**Shear modulus, elastic constant C12 and formation energy, computed for crystals that contain nickel**

This table lists shear modulus, elastic constant C12 and formation energy for 9 crystals that contain nickel, all calculated with PET-OMat-S in UPET.

| crystal | shear modulus (GPa) | C12 (GPa) | formation energy (eV/atom) |
|---|---|---|---|
| Ni3Pd (P4/mmm) | 76.31 | 112.0 | 0.03 |
| Ni3PtMo4 (P4/mmm) | 95.95 | 208.4 | −0.07 |
| Ni2CuSb (Heusler) | 25.75 | 144.8 | −0.08 |
| Al2CoNi (R3m) | 55.99 | 111.4 | −0.10 |
| Al10NiW (P312) | 48.99 | 74.0 | −0.11 |
| Mn4Ga5Ni (P4/mmm) | 61.09 | 30.4 | −0.19 |
| Co2Ni2SiGe (P3m1) | 44.54 | 216.0 | −0.31 |
| TiAl3Ni3Mo (R3m) | 48.31 | 137.4 | −0.34 |
| Ti2Ta2NiRu5 (P4mm) | 92.27 | 170.7 | −0.40 |

If you try to line up formation energy against elastic constant C12 here, no pattern really shows up. The highest elastic constant C12 in the table belongs to Co2Ni2SiGe, at 216.0 GPa, and the lowest to Mn4Ga5Ni, at 30.4 GPa.